In a series of VASP calculations with r2SCAN, the minimum direct gaps were determined for 13 crystals that contain oxygen, and the table summarizes the outcome. The structures used here were not relaxed in the present calculations but had previously been relaxed with PBE. The mean atomic mass in the table is not a result of the calculations but follows directly from the chemical formula.

| crystal | mean atomic mass (u) | minimum direct gap (eV) |
|---|---|---|
| LuAlO3 (R3c) | 50 | 6.0 |
| ZrHf2TiO8 (P-42m) | 52 | 3.8 |
| Li2WGeO6 (R-3) | 37 | 3.5 |
| ZrHf3O8 (Cm) | 63 | 5.4 |
| ZnSnO3 (R-3) | 46 | 1.9 |
| La3Ti2N3O4 (Immm) | 52 | 1.4 |
| Y3AlO6 (R3) | 39 | 5.3 |
| SiGeSn2O8 (Imm2) | 39 | 2.0 |
| SrMoGeO6 (P312) | 39 | 2.3 |
| Sr2HfSi2O8 (P4bm) | 41 | 4.3 |
| Si3GeO8 (P3m1) | 24 | 5.3 |
| ScTaPb2O6 (P4/mmm) | 74 | 2.5 |
| BaV2PbO6 (P-6m2) | 54 | 0.4 |

At the upper end of the minimum direct gap values stands LuAlO3 with 6.0 eV, and at the lower end stands BaV2PbO6 with 0.4 eV. No evident connection between the minimum direct gap and the mean atomic mass can be read from the table. A close match in minimum direct gap between ZrHf3O8 and Si3GeO8, 5.4 eV compared with 5.3 eV, does not carry over to the mean atomic mass, which is 63 u for the former and 24 u for the latter.